### Single layers: in-plane Young's modulus and mean nearest-neighbour distance

This table holds calculated in-plane Young's modulus and mean nearest-neighbour distance for 7 single layers. The method is r2SCAN+D3(BJ)-ATM, and the program is the unnamed code.

| crystal | in-plane Young's modulus (N/m) | mean nearest-neighbour distance (Å) |
|---|---|---|
| SnTeS | 32.8 | 2.726 |
| HfTeSe | 62.1 | 2.742 |
| SnSe2 | 65.7 | 2.711 |
| HfTeS | 66.8 | 2.659 |
| SnSeS | 70.4 | 2.620 |
| MoTeS | 103.0 | 2.523 |
| BN | 291.2 | 1.443 |

In-plane Young's modulus ranges from 32.8 N/m for SnTeS to 291.2 N/m for BN. As in-plane Young's modulus rises, mean nearest-neighbour distance mostly falls. Compare HfTeSe with SnTeS. With 62.1 N/m, HfTeSe has the higher in-plane Young's modulus (against 32.8 N/m), yet its mean nearest-neighbour distance of 2.742 Å is larger than the 2.726 Å of SnTeS.